## Computed values: density, transverse speed of sound, bulk modulus and longitudinal speed of sound of crystals of space group Cm that contain tellurium

The table lists the density, transverse speed of sound, bulk modulus and longitudinal speed of sound of 6 crystals of space group Cm that contain tellurium. All values were calculated with PET-MAD-S 1.6+D3(BJ) in UPET.

| crystal | density (g/cm³) | transverse speed of sound (km/s) | bulk modulus (GPa) | longitudinal speed of sound (km/s) |
|---|---|---|---|---|
| Zn2BeHg3Te6 | 6.888 | 1.606 | 46 | 3.176 |
| ZnCd2Te3 | 5.785 | 1.663 | 43 | 3.327 |
| Cd2Hg2Te3Se | 6.798 | 1.244 | 42 | 2.874 |
| MgZnCd4Te6 | 5.458 | 1.589 | 41 | 3.289 |
| Sb4TeSe5 | 5.970 | 1.873 | 36 | 3.268 |
| Sb2Te2Se | 6.172 | 1.688 | 29 | 2.918 |

Crystals with a higher longitudinal speed of sound mostly have a lower density. Check Zn2BeHg3Te6 and Cd2Hg2Te3Se for yourself. Zn2BeHg3Te6 has the higher longitudinal speed of sound (3.176 km/s, against 2.874 km/s for Cd2Hg2Te3Se), yet its density (6.888 g/cm³) is higher than that of Cd2Hg2Te3Se (6.798 g/cm³). In density, Zn2BeHg3Te6 leads the table with 6.888 g/cm³. MgZnCd4Te6 comes last with 5.458 g/cm³.